Results for crystals of space group P6_3mc: minimum optical phonon frequency and formation energy

SevenNet 0.13.0 was used to calculate minimum optical phonon frequency and formation energy at the SevenNet-l3i5 level for 12 crystals of space group P6_3mc, and the table reports the values obtained.

<table>
<tr><th>crystal</th><th>min. optical phonon at Γ (cm⁻¹)</th><th>formation energy (eV/atom)</th></tr>
<tr><td>VGaC2</td><td>61.5</td><td>0.3660</td></tr>
<tr><td>NbGaC2</td><td>95.7</td><td>0.2900</td></tr>
<tr><td>TaGaC2</td><td>69.8</td><td>0.2101</td></tr>
<tr><td>ZnTe</td><td>32.0</td><td>-0.4815</td></tr>
<tr><td>Cd3Te2Se</td><td>18.0</td><td>-0.5080</td></tr>
<tr><td>Zn3Te2Se</td><td>25.4</td><td>-0.5304</td></tr>
<tr><td>Zn2SeS</td><td>41.6</td><td>-0.7509</td></tr>
<tr><td>ZnS</td><td>55.3</td><td>-0.8142</td></tr>
<tr><td>MgCd4O5</td><td>20.2</td><td>-1.3014</td></tr>
<tr><td>SiPb6O8</td><td>-27.4</td><td>-1.4650</td></tr>
<tr><td>SiGe6O8</td><td>-148.3</td><td>-1.4697</td></tr>
<tr><td>SnSiO4</td><td>-118.4</td><td>-1.9796</td></tr>
</table>

The highest formation energy in the table belongs to VGaC2 (0.3660 eV/atom), the lowest to SnSiO4 (-1.9796 eV/atom). In general, where the minimum optical phonon frequency is higher, the formation energy is higher too. The tendency does not hold for ZnS compared with Cd3Te2Se. Although the minimum optical phonon frequency of ZnS is higher (55.3 cm⁻¹ against 18.0 cm⁻¹), its formation energy, -0.8142 eV/atom, is lower than the -0.5080 eV/atom of Cd3Te2Se. The formation energy falls step by step along VGaC2 0.3660 eV/atom, NbGaC2 0.2900 eV/atom, TaGaC2 0.2101 eV/atom, where only one element changes, each time to the element below it in the same group. Of the crystals in the table, 3 contain carbon. Their mean formation energy is 0.2887 eV/atom, compared with -1.0334 eV/atom for the others.

Negative entries in the phonon table denote imaginary frequencies. Their presence indicates that the structure is not stable in this form.